Drude plasma energy, shear modulus, mean nearest-neighbour distance and bulk modulus of crystals with the half-Heusler structure

The Drude plasma energy, shear modulus, mean nearest-neighbour distance and bulk modulus tabulated here were calculated for 8 crystals with the half-Heusler structure. The calculations used PBEsol and were run in VASP 6.6.1.

| crystal | Drude plasma energy (eV) | shear modulus (GPa) | mean nearest-neighbour distance (Å) | bulk modulus (GPa) |
|---|---|---|---|---|
| CoMoSi | 3.56 | 88.91 | 2.38 | 220 |
| IrMoSi | 4.94 | 70.38 | 2.51 | 237 |
| NbRuSi | 4.87 | 55.18 | 2.54 | 199 |
| TiFeSb | 2.80 | 48.81 | 2.54 | 136 |
| NiMoSi | 3.51 | 44.98 | 2.40 | 197 |
| MgCuSb | 2.89 | 40.47 | 2.67 | 75 |
| MnPdSb | 5.10 | 26.22 | 2.65 | 112 |
| LuHgSn | 5.16 | 2.14 | 2.94 | 64 |

Of the crystals listed, IrMoSi has the highest bulk modulus, at 237 GPa, and LuHgSn the lowest bulk modulus, at 64 GPa. There is a general tendency for the shear modulus to be higher where the bulk modulus is higher, although the pattern is not strict. IrMoSi and CoMoSi illustrate an exception: the bulk modulus of IrMoSi (237 GPa) is higher than that of CoMoSi (220 GPa), but the shear modulus of IrMoSi (70.38 GPa) is lower than that of CoMoSi (88.91 GPa). The 4 crystals that contain silicon have a mean bulk modulus of 213 GPa, against 97 GPa for the rest.